### Table of distance to the site's neighbours and change in volume per atom for point defects in crystals that contain oxygen

Calculated data: distance to the site's neighbours and change in volume per atom of 10 point defects in crystals that contain oxygen. Method: PBE. Program: SIESTA.

| crystal | crystal structure | defect | mean distance to neighbours (Å) | change in volume (%) |
|---|---|---|---|---|
| SiO2 | C2 | 25% Al | 1.767 | 10.6 |
| Ir3RuO8 | Cmmm | 12.5% F | 2.110 | 2.5 |
| PbO2 | P4_2/mnm | F-doped, cell of 24 atoms | 2.402 | 1.4 |
| TiNbPb2O6 | P4/mmm | 16.7% N | 2.234 | 6.3 |
| K2CaC2O6 | R-3m | 12.5% Sr | 2.744 | -1.3 |
| Ba2ZrNbO6 | P4/mmm | 16.7% Cl | 2.601 | 20.4 |
| HfGe2SnO8 | I-4 | 12.5% F | 2.117 | 7.9 |
| WMoO6 | P4/mmm | V-doped, cell of 32 atoms | 1.884 | -1.1 |
| ZrO2 | Ccce | 25% F, +1.5% biaxial strain in the (110) plane | 2.251 | 1.3 |
| HfO2 | P4_2/nmc | 12.5% Si, +3% biaxial strain in the (001) plane | 1.726 | -3.5 |

For change in volume per atom, the top value is 20.4 %, for Ba2ZrNbO6 with 16.7% Cl. The bottom value is -3.5 %, for HfO2 with 12.5% Si. There is no clear link between change in volume per atom and distance to the site's neighbours here.